MACE was used with MACE-MPA-0 to calculate the Poisson's ratio, longitudinal speed of sound, formation energy and Debye temperature of the 14 crystals that contain germanium tabulated below.

| crystal | Poisson's ratio | longitudinal speed of sound (km/s) | formation energy (eV/atom) | elastic Debye temperature (K) |
|---|---|---|---|---|
| GeSnBi4Te8 (C2/m) | 0.395 | 2.550 | -0.09 | 112 |
| Ge2Sn2Pb3C3 (P3m1) | 0.398 | 3.179 | 0.82 | 157 |
| Si2Ge3Sn2C (Pmm2) | 0.365 | 3.991 | 0.24 | 222 |
| SiGeSnPb2C3 (Pmm2) | 0.327 | 4.214 | 0.78 | 269 |
| PdIr3SiGe3 (Pm) | 0.319 | 4.550 | -0.45 | 313 |
| CoPd3Si2Ge2 (Pm) | 0.324 | 5.078 | -0.46 | 353 |
| Co3Pd3Si2Ge (P-6) | 0.325 | 5.484 | -0.44 | 397 |
| Ni2SiGe (P2_1/m) | 0.308 | 5.817 | -0.41 | 435 |
| ZnCdGe4O10 (Amm2) | 0.334 | 6.080 | -1.61 | 445 |
| HfSiGeSnO8 (I-4m2) | 0.330 | 6.847 | -2.50 | 511 |
| Ge5SnN8 (R-3m) | 0.228 | 7.481 | 0.07 | 662 |
| Zr3GeO8 (P2/m) | 0.309 | 7.568 | -3.01 | 572 |
| TiGeO4 (Cmmm) | 0.253 | 8.211 | -2.48 | 719 |
| Si3Ge3N8 (Cc) | 0.261 | 8.703 | -0.63 | 722 |

At 0.82 eV/atom, the formation energy of Ge2Sn2Pb3C3 is the highest in the table, whereas that of Zr3GeO8, at -3.01 eV/atom, is the lowest. As a rule, though not without exception, a higher formation energy is accompanied by a lower longitudinal speed of sound in this set. One counter-example is Ge5SnN8, whose formation energy of 0.07 eV/atom is higher than the -0.46 eV/atom of CoPd3Si2Ge2. Even so, its longitudinal speed of sound is higher, at 7.481 km/s compared with 5.078 km/s.